Crystals that contain chromium, calculated formation energy, elastic constant C33 and elastic constant C11

This table gives 17 crystals that contain chromium with their formation energy, elastic constant C33 and elastic constant C11, calculated in UPET 0.3.1 with PET-OMat-S.

| crystal | formation energy (eV/atom) | C33 (GPa) | C11 (GPa) |
|---|---|---|---|
| Ti2CrMo5N8 (P3m1) | −0.7432 | 679.4 | 518 |
| TiCrC2 (R-3m) | −0.3735 | 438.0 | 436 |
| Ti3CrN4 (P-6m2) | −1.2422 | 615.4 | 420 |
| CrNiTe2 (R3m) | 0.0601 | 67.8 | 52 |
| CrPt3Si4 (R3) | −0.4081 | 286.2 | 236 |
| HfNbCrN3 (I4mm) | −1.0581 | 374.2 | 404 |
| CrFe3Si4 (R3) | −0.4351 | 367.6 | 373 |
| MnCrP (P4/nmm) | −0.4611 | 279.9 | 197 |
| CrMoN2 (P-3m1) | −0.5145 | 653.3 | 410 |
| CrCd2NiPt2 (R3m) | 0.2350 | 72.6 | 126 |
| CrH2 (fluorite) | 0.0329 | 211.1 | 200 |
| CrFeSb2 (P-3m1) | 0.0603 | 178.6 | 132 |
| TaCrC2 (P4/mmm) | −0.1827 | 547.7 | 445 |
| CrRu3Si4 (R3) | −0.5201 | 339.4 | 349 |
| CrMo5N6 (P-3m1) | −0.4960 | 714.2 | 477 |
| Cr2Te3 (R-3) | −0.2134 | 50.8 | 71 |
| CrCd2FePt2 (R3m) | 0.2384 | 89.6 | 122 |

The highest formation energy belongs to CrCd2FePt2 (0.2384 eV/atom), the lowest formation energy to Ti3CrN4 (−1.2422 eV/atom). Formation energy tends to be lower where elastic constant C33 is higher. TaCrC2 and MnCrP go against this: TaCrC2 has the higher elastic constant C33 (547.7 GPa against 279.9 GPa) but the higher formation energy (−0.1827 eV/atom against −0.4611 eV/atom).